## Results for crystals that contain molybdenum: mean nearest-neighbour distance, formation energy and density

I used CP2K with optB88-vdW to calculate the mean nearest-neighbour distance, formation energy and density for 17 crystals that contain molybdenum. The table gives the values I obtained. I added the mean atomic mass for comparison. It is taken from the formula and is not an output of the calculations.

```
crystal       structure  mean nearest-neighbour distance (Å)  formation energy (eV/atom)  density (g/cm³)  mean atomic mass (u)
Nb2Mo3           I4/mmm                                2.775                       -0.08              9.4                 94.73
Mo3Se5S            P3m1                                2.554                       -0.48              6.3                 79.42
Zr3NbMo2N6           Cm                                2.217                       -1.23              7.6                 53.54
TaMoCN             P3m1                                2.196                       -0.61             11.6                 75.73
TaWMo              P3m1                                2.767                       -0.10             15.4                153.58
V2Mo2Si5Ge3        Amm2                                2.607                       -0.11              6.3                 54.34
TiWMo2Se8          Pmm2                                2.559                       -0.70              6.7                 87.95
TiWMo2S8           Pmm2                                2.418                       -1.16              5.1                 56.67
MoS2           P6_3/mmc                                2.433                       -1.07              4.8                 53.36
W3Mo4              R-3m                                2.710                        0.38             13.6                133.62
TiMoSeS3           P3m1                                2.462                       -1.13              4.5                 53.16
TaNbMo2Se8         Pmm2                                2.593                       -0.74              6.8                 91.46
Mo2Te3S            P3m1                                2.661                       -0.36              6.8                101.13
TaW2MoTe8          Pmm2                                2.780                       -0.16              8.3                138.78
MoTeS            P6_3mc                                2.552                       -0.58              6.4                 85.20
Ti2Mo2Si5Ge3       Amm2                                2.655                       -0.15              6.0                 53.83
HfMoS4               Cm                                2.471                       -1.26              5.6                 67.11
```

Of all the crystals in the table, TaW2MoTe8 has the largest mean nearest-neighbour distance (2.780 Å) and TaMoCN the smallest (2.196 Å). There is a rough trend in the table. The crystals with a larger mean nearest-neighbour distance usually also have a higher formation energy. I noticed at least one case that does not fit. With 2.471 Å, the mean nearest-neighbour distance of HfMoS4 is larger than the 2.196 Å of TaMoCN, but the formation energy of HfMoS4 is lower, at -1.26 eV/atom against -0.61 eV/atom. TaNbMo2Se8 and MoTeS also do not follow the pattern. With 2.593 Å, TaNbMo2Se8 has the larger mean nearest-neighbour distance of the two (MoTeS has 2.552 Å), but its formation energy is lower: -0.74 eV/atom for TaNbMo2Se8 and -0.58 eV/atom for MoTeS.